The table below lists the minimum direct gap, electron affinity and ionisation energy of 16 films with (100) faces that contain sulfur, all calculated with HSE06 in VASP. Before these calculations, all structures had been relaxed with PBE.

```
crystal,crystal structure,film,minimum direct gap (eV),electron affinity (eV),ionisation energy (eV)
BaZrS3(100),Pnma,10.8 Å,1.8,4.51,6.34
CdSO4(100),Pmn2_1,9.9 Å,4.9,4.29,8.91
CuSbS2(100),Pnma,9.2 Å,1.0,4.17,5.21
Zr2Ti2SO7(100),–,"8 Å, S at the surface",4.2,3.99,8.18
Cd3TeSeS(100),Imm2,8.9 Å,2.0,3.98,5.96
Sn2SeS(100),Pmn2_1,4.1 Å,1.6,3.88,5.34
Pb6SeS5(100),C2/m,19.2 Å,0.8,3.88,4.72
MgCd4TeS4(100),I-4m2,8.6 Å,2.0,3.81,5.77
Zn2CdS3(100),I-4m2,7.9 Å,3.0,3.59,6.63
Zn3Te2S(100),I-4m2,6.3 Å,2.3,3.46,5.76
Pb5Se4S(100),Immm,8.7 Å,1.8,3.45,5.20
Pb3SeS2(100),C2/m,12.9 Å,1.6,3.42,5.00
Zn5TeSe2S2(100),I-4m2,8.1 Å,2.5,3.38,5.84
Mg5Te2S3(100),I-4m2,8.6 Å,3.0,3.02,5.99
CsGaS2(100),C2/c,10.7 Å,3.5,2.21,5.71
Si3S2O4(100),–,"8 Å, S at the surface",6.0,1.63,7.46
```

The largest minimum direct gap belongs to Si3S2O4(100), with 6.0 eV, and the smallest minimum direct gap to Pb6SeS5(100), with 0.8 eV. Crystals with a larger minimum direct gap tend to have a higher ionisation energy as well, though this is a tendency and not a strict rule.

For CsGaS2(100) and BaZrS3(100) the rule breaks down. The minimum direct gap is 3.5 eV for CsGaS2(100) and 1.8 eV for BaZrS3(100), while the ionisation energy is 5.71 eV for CsGaS2(100) and 6.34 eV for BaZrS3(100), so the ionisation energy of CsGaS2(100) is lower. If we take only the 3 crystals that contain oxygen, the minimum direct gap averages 5.0 eV. Over the remaining crystals it averages 2.1 eV.